## Computed mean nearest-neighbour distance, density of states near the Fermi level and formation energy for crystals that contain niobium

Using r2SCAN in GPAW, we calculated the mean nearest-neighbour distance, density of states near the Fermi level and formation energy of 13 crystals that contain niobium, and the results are collected in the table below. Unlike the other columns, the mean atomic mass was not calculated but simply read off the chemical formula.

```
crystal,structure,mean nearest-neighbour distance (Å),mean atomic mass (u),DOS within 0.2 eV of the Fermi level (states/eV per atom),formation energy (eV/atom)
TaNbN2,Pmm2,2.220,75,0.04,-1.34
TaNbN2,Pmma,2.205,75,0.16,-1.28
Hf2TaNb2C5,C2/m,2.252,78,0.31,-0.90
TiNbAl2Ru4,P4/mmm,2.642,75,0.61,-0.80
Ta2NbC3,P-3m1,2.228,82,0.31,-0.73
NbSiAs,P4/nmm,2.613,65,0.18,-0.65
NbIr,P4/mmm,2.801,143,0.78,-0.59
Ti3NbSi4,Pmmm,2.599,44,0.55,-0.49
TiNbGe2,Cmmm,2.611,72,0.49,-0.37
NbAl,Cmmm,2.822,60,0.40,-0.36
Nb6PtRh,P4/mmm,2.745,107,0.92,-0.18
NbWSi4,Amm2,2.593,65,0.53,-0.11
NbSi3C4,Cmmm,2.045,28,0.19,0.42
```

Of all the crystals here, NbAl has the largest mean nearest-neighbour distance, at 2.822 Å, and NbSi3C4 the smallest mean nearest-neighbour distance, at 2.045 Å. On the whole, crystals with a higher density of states near the Fermi level also have a larger mean nearest-neighbour distance, though the rule is not strict. One pair that breaks the pattern is TiNbAl2Ru4 and NbAl. Although TiNbAl2Ru4 has a higher density of states near the Fermi level (0.61 states/eV per atom, compared with 0.40 states/eV per atom for NbAl), its mean nearest-neighbour distance is smaller (2.642 Å, compared with 2.822 Å).